Using LDA in VASP 6.6.1, we computed the density of states near the Fermi level, density and mean nearest-neighbour distance of 10 crystals of space group C2/m. The table summarizes what came out.

| crystal | DOS within 0.2 eV of the Fermi level (states/eV per atom) | density (g/cm³) | mean nearest-neighbour distance (Å) |
|---|---|---|---|
| Na6ZnSn2 | 0.11 | 3.1 | 2.92 |
| HfTi2 | 1.10 | 8.6 | 2.81 |
| RuWSi4 | 0.33 | 8.5 | 2.55 |
| Ni3Sn2Sb2 | 0.40 | 9.0 | 2.54 |
| NiRu | 1.11 | 11.4 | 2.50 |
| NiCu4 | 0.43 | 9.7 | 2.46 |
| Al2Ni | 0.41 | 4.8 | 2.45 |
| Fe2Ni3 | 1.13 | 9.3 | 2.42 |
| Fe7Ni | 1.21 | 9.0 | 2.37 |
| ZrTi3N4 | 0.39 | 6.2 | 2.08 |

The density spans a range from 3.1 g/cm³ for Na6ZnSn2 up to 11.4 g/cm³ for NiRu. In most rows, a higher density is paired with a higher density of states near the Fermi level. Treat this as a tendency, not a rule. When NiCu4 and Fe7Ni are compared, the tendency is reversed: NiCu4 has the higher density, 9.7 g/cm³ against 9.0 g/cm³, yet its density of states near the Fermi level is lower, 0.43 states/eV per atom against 1.21 states/eV per atom. HfTi2 and RuWSi4 have nearly the same density (8.6 g/cm³ and 8.5 g/cm³), but clearly different density of states near the Fermi level: 1.10 states/eV per atom against 0.33 states/eV per atom. Splitting the table by whether the crystals contain nickel gives a mean density of 8.9 g/cm³ for those 6 crystals and 6.6 g/cm³ for the rest.